**Crystals that contain indium: Poisson's ratio and band gap**

Consider 11 crystals that contain indium. For each of them, Poisson's ratio and band gap were calculated with PBE, using VASP, and the results are collected in the table.

```
crystal,structure,Poisson's ratio,band gap (eV)
Mg3ZnIn2,P-62m,0.375,0.000
InPt3,Cu3Au type,0.352,0.000
GaInSbP,Pmm2,0.261,0.000
AlIn3N4,Pm-3m,0.244,0.346
Al3InSb2P2,Pmm2,0.264,0.415
YAlIn2N4,Cm,0.325,0.671
Al4InSb5,Imm2,0.259,0.795
Al2InAs3,Cmc2_1,0.267,0.986
Al2InN3,P3m1,0.277,1.082
Sc2Al3In3N8,Cmm2,0.321,1.553
Hf2In2O7,C2/m,0.390,2.591
```

The Poisson's ratio ranges from 0.244 for AlIn3N4 up to 0.390 for Hf2In2O7. Comparing band gap with Poisson's ratio row by row, no consistent pattern appears. If only the 7 crystals that contain aluminium are taken, the mean Poisson's ratio is 0.280. Without them it is 0.345.